For 9 crystals of space group P-6 that contain germanium, the table gives the Debye temperature, Poisson's ratio, lattice parameter c and elastic constant C12. These are calculated values, obtained with SevenNet-l3i5 in SevenNet.

```
crystal,elastic Debye temperature (K),Poisson's ratio,c (Å),C12 (GPa)
Ge3Sn3N8,415,0.304,3.287,91.7
Ni3Pd3Si2Ge,316,0.388,3.595,147.3
Nb3Co3Si2Ge,424,0.345,3.711,147.2
Hf3Co3Si2Ge,324,0.349,3.760,130.3
Ti3Co3SiGe2,406,0.338,3.764,111.0
Zr3Co3Si2Ge,388,0.343,3.794,120.8
Hf3Co3SiGe2,311,0.344,3.867,119.0
Ta3Co3SiGe2,296,0.370,3.878,149.1
Zr3Co3SiGe2,373,0.340,3.891,113.2
```

The Poisson's ratio spans from 0.304 for Ge3Sn3N8 to 0.388 for Ni3Pd3Si2Ge. There is a tendency for the elastic constant C12 and the Poisson's ratio to rise together, so a higher elastic constant C12 usually comes with a higher Poisson's ratio. One exception is Nb3Co3Si2Ge, with an elastic constant C12 of 147.2 GPa and a Poisson's ratio of 0.345, compared with Hf3Co3Si2Ge, with an elastic constant C12 of 130.3 GPa and a Poisson's ratio of 0.349. Its elastic constant C12 is higher, but its Poisson's ratio is lower. Along Ti3Co3SiGe2 0.338, Zr3Co3SiGe2 0.340, Hf3Co3SiGe2 0.344, where one element moves down its group and the rest stays the same, the Poisson's ratio goes up at every step.

Not every crystal here is known to be makeable. Calculations like these cannot show that, and some of the crystals exist only on paper.